# Computed degree of spin polarisation near the Fermi level, volume per atom and formation energy across crystals that contain manganese

We report the degree of spin polarisation near the Fermi level, volume per atom and formation energy of 10 crystals that contain manganese. The values were obtained from vdW-DF-C09 calculations in SIESTA.

```
crystal     structure  degree of spin polarisation (%)  volume per atom (Å³)  formation energy (eV/atom)
MnAlCu2       Heusler                                1                 12.44                     −0.1070
BaMnIrAs2       I-4m2                                3                 20.57                     −0.5980
Cs2MnTlH6       Fm-3m                               31                 16.50                     −0.1653
MnAlNi2       Heusler                               32                 11.73                     −0.3792
MnHg2Ge2         Fmmm                               44                 19.19                      0.0156
MnSnS3            R3m                               58                 19.48                     −0.6454
NbMnO4          I-4m2                               68                 11.92                     −2.3586
MnAlCo2       Heusler                               86                 11.25                     −0.3528
Cs2MnTlCl6      Fm-3m                              100                 28.66                     −1.8691
Cs2MnTlF6       Fm-3m                              100                 18.38                     −2.8125
```

- Crystals with a higher degree of spin polarisation near the Fermi level tend to have a lower formation energy.
- MnHg2Ge2 and BaMnIrAs2 run against this tendency. MnHg2Ge2 has the higher degree of spin polarisation near the Fermi level of the two (44 % against 3 %), yet its formation energy is higher (0.0156 eV/atom against −0.5980 eV/atom).
- The 3 crystals that contain caesium have a mean degree of spin polarisation near the Fermi level of 77 %, compared with 42 % for the others.